The table lists the distance to the site's neighbours and change in volume per atom of 14 point defects in crystals that contain tellurium, calculated with PBE+D3(BJ) in VASP.

| crystal | crystal structure | defect | mean distance to neighbours (Å) | change in volume (%) |
|---|---|---|---|---|
| MoTeS | P6_3mc | 25% N | 2.0451 | −3.86 |
| PdPtTe2 | R3m | S-doped, cell of 28 atoms | 2.3708 | −1.75 |
| W2TeSe3 | P3m1 | 16.7% As | 2.5573 | −1.07 |
| ScSbTe2Se | R3m | 25% P | 2.5686 | −2.99 |
| WMoTeS3 | P3m1 | Br-doped, cell of 24 atoms | 2.6518 | 1.51 |
| BiSbTe3 | R-3m | 5.56% P | 2.6606 | −2.04 |
| ZrHfTeS3 | P3m1 | 8.33% As | 2.6762 | −1.17 |
| Sb2Te2S | R3m | 12.5% As | 2.7468 | −3.05 |
| MnBi2Te4 | R-3m | Cl-doped, cell of 28 atoms | 2.7542 | −0.93 |
| Ga4Te2SeS | P3m1 | 6.25% Sn | 2.7629 | 1.36 |
| Ti2Sn2Te3S5 | Pm | 20% Cl | 2.7666 | 3.81 |
| WTe2 | Pmn2_1 | 6.25% I | 2.8542 | 1.73 |
| Sb2Te3 | R-3m | Br-doped, cell of 35 atoms | 3.0853 | 0.07 |
| Bi3Te2Se | P3m1 | Br-doped, cell of 36 atoms | 3.0978 | 1.55 |

The change in volume per atom of Ti2Sn2Te3S5 with 20% Cl is the largest in the table, at 3.81 %, and that of MoTeS with 25% N the smallest, at −3.86 %. On the whole, the distance to the site's neighbours rises with the change in volume per atom. For W2TeSe3 with 16.7% As and Sb2Te2S with 12.5% As the order is different: W2TeSe3 with 16.7% As has the larger change in volume per atom (−1.07 % versus −3.05 %), while its distance to the site's neighbours (2.5573 Å) is smaller than that of Sb2Te2S with 12.5% As (2.7468 Å). Br-doped WMoTeS3 relative to Cl-doped MnBi2Te4 is a further case. Its change in volume per atom is larger (1.51 % and −0.93 % respectively), whereas its distance to the site's neighbours is smaller (2.6518 Å and 2.7542 Å respectively).